Calculated surface energy and density of states near the Fermi level of films with (001) faces

Below are 9 films with (001) faces with their surface energy and density of states near the Fermi level. All values are calculated, with r2SCAN in the unnamed plane-wave code.

| crystal | crystal structure | film | surface energy (J/m²) | DOS within 0.2 eV of the Fermi level (states/eV per atom) |
|---|---|---|---|---|
| Y(001) | fcc | 10.0 Å | 0.99 | 2.20 |
| Pt(001) | fcc | 3.9 Å | 2.10 | 1.81 |
| W(001) | bcc | 6.4 Å | 4.29 | 1.08 |
| Te(001) | Pm-3m | 6.4 Å | 0.26 | 0.74 |
| MgAl2Cu(001) | Cmcm | 3.5 Å | 1.59 | 0.71 |
| NiSi(001) | Pnma | 5.5 Å | 2.02 | 0.58 |
| Al(001) | fcc | 4.0 Å | 1.13 | 0.48 |
| Ta2NbC3(001) | Immm | 14.1 Å | 3.55 | 0.37 |
| NbC(001) | rock salt | 17.9 Å | 1.51 | 0.36 |

The density of states near the Fermi level ranges from 0.36 states/eV per atom for NbC(001) to 2.20 states/eV per atom for Y(001). I see no clear relation between the surface energy and the density of states near the Fermi level in this table.